Calculated net spin moments per atom of crystals that contain lanthanum

Calculations with PW91 in FLEUR were carried out for 11 crystals that contain lanthanum. The resulting net spin moments per atom are summarized in the table. Prior to these calculations, the structures were relaxed with PBEsol. The mean atomic mass is not a result of the calculations but follows directly from the chemical formula.

```
crystal                    mean atomic mass (u)  net moment per atom (μB)
LaMn4In8 (I4/mmm)                         98.25                      0.83
LaTbCo4 (F-43m)                           88.93                      0.29
LaMn4Ga8 (I4/mmm)                         70.50                      0.69
LaCrAsO (P4/nmm)                          70.46                      0.57
LaMn4Zn8 (I4/mmm)                         67.82                      0.78
La2AlRuO6 (Fm-3m)                         50.19                      0.09
LaCoO3 (cubic perovskite)                 49.17                      0.27
LaFeO3 (cubic perovskite)                 48.55                      0.53
La2TiFeO6 (P4/mmm)                        47.75                      0.13
LaMn4Al8 (I4/mmm)                         44.19                      0.65
LaScMn2O6 (P-3m1)                         38.97                      0.80
```

When the crystals are compared by net spin moment per atom, no consistent pattern in the mean atomic mass emerges. A steady rise in the net spin moment per atom is observed when a single element is replaced by its heavier group homologues (LaMn4Al8 0.65 μB, LaMn4Ga8 0.69 μB, LaMn4In8 0.83 μB).

Averaged over the 5 crystals that contain manganese, the net spin moment per atom is 0.75 μB. For the other crystals, the average is 0.31 μB. The largest net spin moment per atom in the table is found for LaMn4In8 (0.83 μB), and the smallest net spin moment per atom for La2AlRuO6 (0.09 μB).